Listed are 8 films that contain nickel with their work function and density of states near the Fermi level, all computed at the vdW-DF level in SIESTA. Structures had been relaxed with PBEsol before these calculations.

| crystal | crystal structure | film | work function (eV) | DOS within 0.2 eV of the Fermi level (states/eV per atom) |
|---|---|---|---|---|
| AlNi2Si(110) | – | 8 Å, Si at the surface | 4.809 | 0.45 |
| Al2Ni3Sn(110) | – | 12 Å, Sn at the surface | 4.015 | 0.49 |
| La2Ni3(110) | Cmce | 4.4 Å | 1.578 | 0.97 |
| GaIn2Ni2(0001) | – | 10 Å, Ga at the surface | 4.483 | 0.43 |
| LuAlNiRe(110) | F-43m | 6.7 Å | 3.458 | 0.96 |
| CoNi2Si6(10-10) | P-3m1 | 6.6 Å | 4.735 | 0.52 |
| Ni2Pd(001) | C2/c | 8.4 Å | 4.996 | 1.64 |
| In2Ni2Au(0001) | – | 10 Å, Au at the surface | 4.432 | 0.53 |

The work function is largest for Ni2Pd(001) and smallest for La2Ni3(110), at 4.996 eV and 1.578 eV. In this table, the work function does not follow the density of states near the Fermi level in any clear way. La2Ni3(110) and LuAlNiRe(110) are close in density of states near the Fermi level, at 0.97 states/eV per atom and 0.96 states/eV per atom, yet far apart in work function, at 1.578 eV and 3.458 eV.